Lattice parameter b and lattice parameter c of crystals of space group Aem2 that contain tellurium

The table below lists the lattice parameter b and lattice parameter c of 10 crystals of space group Aem2 that contain tellurium, all calculated with PET-OMat-S in UPET.

| crystal | b (Å) | c (Å) |
|---|---|---|
| Ag2HgGeTe3Se | 9.0266 | 12.598 |
| ZnGa2Te4 | 8.6114 | 11.994 |
| GaInAg2Te4 | 9.1491 | 12.857 |
| CdAg2SnTe2Se2 | 9.1464 | 12.469 |
| GaAuTeS | 8.3541 | 12.014 |
| MgCdHg2Te3S | 9.0924 | 12.825 |
| In2HgTe4 | 9.1280 | 12.629 |
| Zn4TeSe2S | 8.1764 | 11.541 |
| CdAg2SiTe4 | 9.1521 | 12.782 |
| GaCuTeS | 8.0562 | 11.520 |

On the whole, a larger lattice parameter c goes along with a larger lattice parameter b in this set. This does not hold for MgCdHg2Te3S and CdAg2SnTe2Se2: the lattice parameter c of MgCdHg2Te3S is larger (12.825 Å compared with 12.469 Å), but its lattice parameter b is smaller, 9.0924 Å against 9.1464 Å. Taking only the 4 crystals that contain sulfur, the average lattice parameter b is 8.4198 Å, compared with 9.0356 Å for those that do not.